Crystals of space group Pmmm that contain hydrogen: lattice parameter a, lattice parameter b, density and density of states near the Fermi level

We look at 8 crystals of space group Pmmm that contain hydrogen. Their lattice parameter a, lattice parameter b, density and density of states near the Fermi level were calculated with PBEsol. The code was GPAW 26.7.0.

| crystal | a (Å) | b (Å) | density (g/cm³) | DOS within 0.2 eV of the Fermi level (states/eV per atom) |
|---|---|---|---|---|
| ScTaH2 | 3.019 | 3.02 | 8.5 | 0.4 |
| CdSnH3F3 | 3.709 | 4.09 | 3.6 | 0.1 |
| CdGeH3F3 | 3.519 | 3.83 | 3.5 | 0.1 |
| ZrTiH2 | 3.023 | 3.10 | 5.2 | 0.6 |
| CdSiH3F3 | 3.479 | 3.69 | 3.0 | 0.1 |
| ScCrH2 | 2.973 | 3.18 | 4.1 | 0.4 |
| TiCdH3F3 | 3.641 | 3.82 | 3.0 | 0.1 |
| CdPbH3F3 | 3.759 | 4.29 | 4.4 | 0.2 |

Lattice parameter a and lattice parameter b tend to go together. Where the lattice parameter a is larger, the lattice parameter b is usually larger too. Compare ScTaH2 with ScCrH2. ScTaH2 has the larger lattice parameter a: 3.019 Å against 2.973 Å. Its lattice parameter b is smaller, though: 3.02 Å against 3.18 Å. The lattice parameter b ranges from 3.02 Å for ScTaH2 to 4.29 Å for CdPbH3F3.